# Table of maximum shift of a host atom, defect formation energy, outward shift of the neighbours and maximum gap near the Fermi level for point defects in crystals that contain tungsten

In the unnamed code, we ran rVV10 calculations on 12 point defects in crystals that contain tungsten. The table holds the resulting maximum shift of a host atom, defect formation energy, outward shift of the neighbours and maximum gap near the Fermi level.

| crystal | crystal structure | defect | max. shift of a host atom (Å) | defect formation energy (eV) | mean outward shift of neighbours (Å) | max. gap near the Fermi level (eV) |
|---|---|---|---|---|---|---|
| WMo3S8 | Imm2 | W-on-Mo antisite (site 1 of 2), cell of 24 atoms | 0.01 | 0.22 | 0.00 | 0.84 |
| W3MoS8 | P-6m2 | Mo-on-W antisite (site 2 of 2), cell of 36 atoms | 0.01 | −0.23 | 0.00 | 0.83 |
| WMo2Te4Se2 | P-6m2 | Mo-on-W antisite, cell of 36 atoms | 0.01 | −0.45 | 0.00 | 0.51 |
| W3MoTeSe7 | Cm | Se vacancy (site 3 of 7), cell of 23 atoms | 0.10 | 3.05 | −0.09 | 0.50 |
| W4Te7Se | P3m1 | Se-on-Te antisite (site 6 of 7), cell of 36 atoms | 0.08 | −0.66 | −0.08 | 0.48 |
| W4Te3Se5 | Cm | Se vacancy (site 3 of 5), cell of 23 atoms | 0.19 | 2.98 | −0.11 | 0.40 |
| WMoTe4 | C2/m | Te vacancy (site 1 of 4), cell of 23 atoms | 0.20 | 2.73 | −0.16 | 0.35 |
| WMo3Te6Se2 | P3m1 | Se-on-Te antisite (site 5 of 6), cell of 36 atoms | 0.08 | −0.70 | −0.08 | 0.32 |
| W4MoS10 | Cm | Mo-on-S antisite (site 2 of 10), cell of 30 atoms | 0.12 | 5.00 | 0.00 | 0.31 |
| WMoTe2Se2 | P3m1 | Te-on-Se antisite (site 1 of 4), cell of 48 atoms | 0.07 | 0.66 | 0.07 | 0.29 |
| WTeSe | Cm | Te vacancy (site 2 of 4), cell of 23 atoms | 0.15 | 2.60 | −0.13 | 0.26 |
| WMo3Te8 | Imm2 | Te vacancy (site 4 of 4), cell of 23 atoms | 0.15 | 2.72 | −0.12 | 0.23 |

Crystals with a larger maximum shift of a host atom tend to have a smaller outward shift of the neighbours. One exception is the Mo-on-S antisite in W4MoS10, whose maximum shift of a host atom of 0.12 Å is larger than the 0.08 Å of the Se-on-Te antisite in W4Te7Se, whilst its outward shift of the neighbours, 0.00 Å, is larger than −0.08 Å. If you split the table into the 3 crystals that contain sulfur and the rest, the mean outward shift of the neighbours is 0.00 Å for the first group and −0.08 Å for the second. With 0.07 Å, the outward shift of the neighbours of the Te-on-Se antisite in WMoTe2Se2 is the largest in this table. The outward shift of the neighbours of the Te vacancy in WMoTe4, −0.16 Å, is the smallest.

Each defect is neutral. Atoms added or removed are exchanged with the pure elements, and the energies are given on that basis.